The table lists the work function and density of states near the Fermi level of 13 films with (10-10) faces, calculated with r2SCAN in GPAW. Before these calculations, the geometries were relaxed with PBEsol.

| crystal | crystal structure | film | work function (eV) | DOS within 0.2 eV of the Fermi level (states/eV per atom) |
|---|---|---|---|---|
| TaCu2Sn(10-10) | – | 7 Å, Ta at the surface | 4.70 | 1.00 |
| Au3TeS2(10-10) | – | 10 Å, Te at the surface | 5.20 | 0.85 |
| CoSn(10-10) | P6/mmm | 7.5 Å | 4.26 | 0.77 |
| Nb2C(10-10) | – | 8 Å, Nb at the surface | 3.26 | 0.74 |
| SrCaMg4(10-10) | P6_3mc | 16.5 Å | 3.01 | 0.73 |
| ZrRuAs(10-10) | P-62m | 5.7 Å | 3.72 | 0.67 |
| ScHf5(10-10) | P-62m | 19.1 Å | 3.26 | 0.65 |
| Ta3Nb3Ge2C4(10-10) | – | 8 Å, Ge at the surface | 5.20 | 0.64 |
| CuSn(10-10) | – | 7 Å, Sn at the surface | 4.32 | 0.50 |
| Hf2TiC3(10-10) | P-3m1 | 11.1 Å | 3.59 | 0.42 |
| Ta2NbC3(10-10) | P-3m1 | 10.9 Å | 4.24 | 0.35 |
| SiC(10-10) | NiAs type | 12.4 Å | 6.11 | 0.32 |
| AlCu(10-10) | – | 7 Å, Cu at the surface | 4.31 | 0.26 |

The lowest density of states near the Fermi level, 0.26 states/eV per atom, belongs to AlCu(10-10), and the highest, 1.00 states/eV per atom, to TaCu2Sn(10-10). Between the density of states near the Fermi level and the work function of these crystals there is no clear connection. Crystals that contain tin, 3 in number, average 0.76 states/eV per atom in density of states near the Fermi level, while the remainder average 0.56 states/eV per atom.